Here you find 10 crystals of space group Fmmm that contain molybdenum, each with its lattice parameter b and mean nearest-neighbour distance. These numbers come from EAM calculations run in LAMMPS 22 Jul 2025.

```
crystal  b (Å)  mean nearest-neighbour distance (Å)
TiMo2     4.53                                2.714
TiMo4     4.50                                2.716
WMo6      4.46                                2.729
WMo4      4.46                                2.730
TaMo4     4.49                                2.730
WMo2      4.47                                2.735
W3Mo2     4.47                                2.737
W2Mo      4.47                                2.737
TaMo2     4.51                                2.742
Ta2Mo3    4.54                                2.743
```

The largest mean nearest-neighbour distance in the table belongs to Ta2Mo3, with 2.743 Å, and the smallest to TiMo2, with 2.714 Å. In this table, the mean nearest-neighbour distance and the lattice parameter b show no clear relation.